### Calculated volume per atom, minimum direct gap and heat capacity at 300 K of crystals that contain tin

This table gives calculated values of the volume per atom, minimum direct gap and heat capacity at 300 K for 12 crystals that contain tin, with every calculation done in VASP 6.6.1 at the PBEsol level.

| crystal | structure | volume per atom (Å³) | minimum direct gap (eV) | isobaric heat capacity at 300 K (J/(K·mol of atoms)) |
|---|---|---|---|---|
| SrGaSnH | P3m1 | 21.28 | 0.59 | 20.3 |
| BeSnAs2 | I-42d | 21.97 | 0.80 | 21.8 |
| Rb2HgSnTe4 | I-42m | 35.21 | 0.81 | 25.3 |
| Si2SnPbO8 | Cmmm | 10.37 | 0.90 | 17.7 |
| Cs2HgSnTe4 | I-42m | 38.07 | 1.06 | 25.3 |
| SnS2 | Fd-3m | 23.12 | 1.17 | 22.9 |
| HfSnS4 | I-4 | 27.66 | 1.64 | 22.9 |
| SiSn3C4 | P-43m | 14.33 | 1.71 | 17.5 |
| SiSnC2 | P-4m2 | 12.88 | 2.01 | 16.3 |
| HfSi2SnO8 | Cmmm | 10.03 | 2.78 | 17.4 |
| Si3SnO8 | Cmmm | 8.88 | 3.32 | 15.8 |
| SrSnB2O6 | R-3 | 11.92 | 4.30 | 16.3 |

The mean heat capacity at 300 K of the other crystals is 22.1 J/(K·mol of atoms), while the 5 that contain silicon reach a mean of 16.9 J/(K·mol of atoms). In most cases, the crystals with a larger volume per atom are also the ones whose heat capacity at 300 K is higher, so the two properties tend to rise together. Not all crystals fit this pattern, as the case of SiSnC2 and Si2SnPbO8 shows: the volume per atom of SiSnC2 is larger (12.88 Å³ against 10.37 Å³), while its heat capacity at 300 K is lower (16.3 J/(K·mol of atoms) against 17.7 J/(K·mol of atoms)).